# Computed c-axis lattice thermal conductivity at 300 K, maximum zone-centre phonon frequency without LO shift, band gap and minimum optical phonon frequency for crystals of space group I-4m2

Calculations with PBEsol, carried out in Quantum ESPRESSO, provide the c-axis lattice thermal conductivity at 300 K, maximum zone-centre phonon frequency without LO shift, band gap and minimum optical phonon frequency of the 12 crystals of space group I-4m2 listed in the table below.

| crystal | c-axis lattice thermal conductivity at 300 K (W/(m K)) | max. phonon at Γ, no LO shift (cm⁻¹) | band gap (eV) | min. optical phonon at Γ (cm⁻¹) |
|---|---|---|---|---|
| TiSiO4 | 20.93 | 794 | 2.143 | 246.7 |
| NbInO4 | 1.45 | 647 | 2.005 | 73.9 |
| NbGaO4 | 2.71 | 668 | 1.842 | 127.9 |
| NbAlO4 | 9.16 | 697 | 1.761 | 168.9 |
| Al2InN3 | 50.54 | 716 | 1.704 | 155.6 |
| Al2GaAsP2 | 28.23 | 438 | 1.391 | 91.5 |
| Al3Sb2As | 20.94 | 350 | 0.892 | 59.9 |
| Al3Sb2P | 16.91 | 381 | 0.794 | 59.0 |
| TiSi2C3 | 51.04 | 823 | 0.751 | 209.4 |
| Al2BAsP2 | 14.63 | 629 | 0.556 | 91.8 |
| ZnCd2Te2Se | 4.34 | 186 | 0.549 | 39.0 |
| AlB2AsP2 | 66.79 | 693 | 0.443 | 143.7 |

On the whole, the maximum zone-centre phonon frequency without LO shift is higher where the minimum optical phonon frequency is higher. The tendency does not hold for TiSiO4 and TiSi2C3. The minimum optical phonon frequency is 246.7 cm⁻¹ for TiSiO4 and 209.4 cm⁻¹ for TiSi2C3, but the maximum zone-centre phonon frequency without LO shift of TiSiO4, 794 cm⁻¹, is lower than the 823 cm⁻¹ of TiSi2C3. The minimum optical phonon frequency decreases monotonically along NbAlO4 168.9 cm⁻¹, NbGaO4 127.9 cm⁻¹, NbInO4 73.9 cm⁻¹, a series in which one element descends a group of the periodic table. Measured band gaps are usually larger than those calculated with PBEsol.